# Screening results: minimum direct gaps for crystals that contain lead

For this screening we calculated the minimum direct gaps of 16 crystals that contain lead using PBE0@PBE as implemented in GPAW, and the results are collected in the table. Structural relaxation was done in a separate step with rev-vdW-DF2, ahead of these calculations. The mean atomic mass in the table is not a calculated result but follows directly from each formula.

| crystal | structure | mean atomic mass (u) | minimum direct gap (eV) |
|---|---|---|---|
| Mg2CdPbO4 | P4mm | 54.0 | 2.900 |
| Sn5PbO6 | P4mm | 74.7 | 2.802 |
| Sn3PbO4 | Cm | 78.4 | 2.965 |
| ZnPbS2 | P-6m2 | 84.2 | 2.544 |
| GePbS2 | Pmc2_1 | 86.0 | 2.402 |
| Ge3Pb5O8 | Cm | 86.4 | 2.482 |
| SnPbO2 | Pma2 | 89.5 | 3.366 |
| PbCl2 | Cmce | 92.7 | 4.844 |
| PbCl2 | CdI2 type | 92.7 | 4.765 |
| PbBr2 | Cmce | 122.3 | 4.107 |
| PbBr2 | CdI2 type | 122.3 | 4.068 |
| Pb4SeS3 | Imm2 | 125.5 | 2.021 |
| Sn3Pb5TeSe7 | Pm | 129.5 | 0.693 |
| Pb2SeS | Amm2 | 131.4 | 1.912 |
| Pb4Se3S | Pmm2 | 137.2 | 1.870 |
| PbI2 | CdI2 type | 153.7 | 3.542 |

There is no clear link between the mean atomic mass and the minimum direct gap in these results. The minimum direct gap spans from 0.693 eV for Sn3Pb5TeSe7 up to 4.844 eV for PbCl2 (Cmce).